### How crystals that contain phosphorus compare in estimated Vickers hardness, density, Debye temperature and Poisson's ratio

Here are 11 crystals that contain phosphorus, each with its estimated Vickers hardness, density, Debye temperature and Poisson's ratio. The numbers come from calculations with PET-MAD-S 1.6, run in UPET.

```
crystal        structure  estimated Vickers hardness (GPa)  density (g/cm³)  elastic Debye temperature (K)  Poisson's ratio
GaB2P3              P3m1                                15             3.58                            706             0.19
B5SbP4              Imm2                                21             3.90                            836             0.16
Al5In2As5P2          R3m                                 6             4.01                            348             0.27
Al3Ga2InAs3P3         Cm                                 6             4.03                            371             0.26
AlGa3In2P6            Cm                                 6             4.09                            373             0.26
AlGaIn4P6             Cm                                 5             4.31                            334             0.28
AlInSbP             P3m1                                 4             4.50                            276             0.29
Ga2In4As3P3           Cm                                 5             5.05                            291             0.28
Ga4Sb2AsP           P3m1                                 5             5.19                            295             0.25
Ga2In2SbAs2P          Pm                                 5             5.31                            270             0.27
In4As3P             Amm2                                 4             5.35                            238             0.31
```

- As a rule, the density is lower where the Debye temperature is higher.
- Compare AlGa3In2P6 with Al5In2As5P2. The Debye temperature is 373 K for AlGa3In2P6 and 348 K for Al5In2As5P2. The density is 4.09 g/cm³ for AlGa3In2P6 and 4.01 g/cm³ for Al5In2As5P2. So AlGa3In2P6 has the higher Debye temperature but the higher density.
- The mean density comes to 4.82 g/cm³ for the 6 crystals that contain arsenic. It comes to 4.08 g/cm³ for all the others.

Computing a crystal's properties does not show that it can be made. Several of these crystals exist only on paper.